Computed degree of spin polarisation near the Fermi level, maximum atomic spin moment, mean nearest-neighbour distance and density for crystals of space group R-3m

The table below lists the degree of spin polarisation near the Fermi level, maximum atomic spin moment, mean nearest-neighbour distance and density of 12 crystals of space group R-3m. All values were calculated with PBE in GPAW.

\begin{tabular}{lrrrr}
\hline
crystal & degree of spin polarisation (\%) & max. spin moment of an atom (μB) & mean nearest-neighbour distance (Å) & density (g/cm³) \\
\hline
Y2Al3Fe & 25 & 2.2 & 2.8528 & 4.5 \\
LaCeH6 & 99 & 0.9 & 2.3525 & 5.7 \\
CrCuSe2 & 72 & 2.9 & 2.5984 & 6.4 \\
MnFe4Ni2 & 19 & 2.5 & 2.4449 & 8.1 \\
Fe4CoNi2 & 72 & 2.8 & 2.4371 & 8.2 \\
Mn2GaAg4Sn & 17 & 3.8 & 2.7594 & 8.6 \\
MnPd & 53 & 3.7 & 2.6999 & 8.8 \\
FeAg & 68 & 2.8 & 2.7481 & 9.0 \\
Mn2GaAg4Pb & 21 & 3.9 & 2.7584 & 9.2 \\
AgRu & 11 & 0.7 & 2.7487 & 11.1 \\
Co3AgW2 & 29 & 1.4 & 2.5422 & 13.4 \\
AgIr & 11 & 0.3 & 2.7641 & 15.8 \\
\hline
\end{tabular}

Within this set of crystals, the degree of spin polarisation near the Fermi level and the maximum atomic spin moment showed no clear connection. Averaged over the 4 crystals that contain manganese, the maximum atomic spin moment was 3.5 μB, compared with 1.8 μB for the remaining crystals. Among these crystals, AgIr had the smallest maximum atomic spin moment (0.3 μB) and Mn2GaAg4Pb the largest (3.9 μB).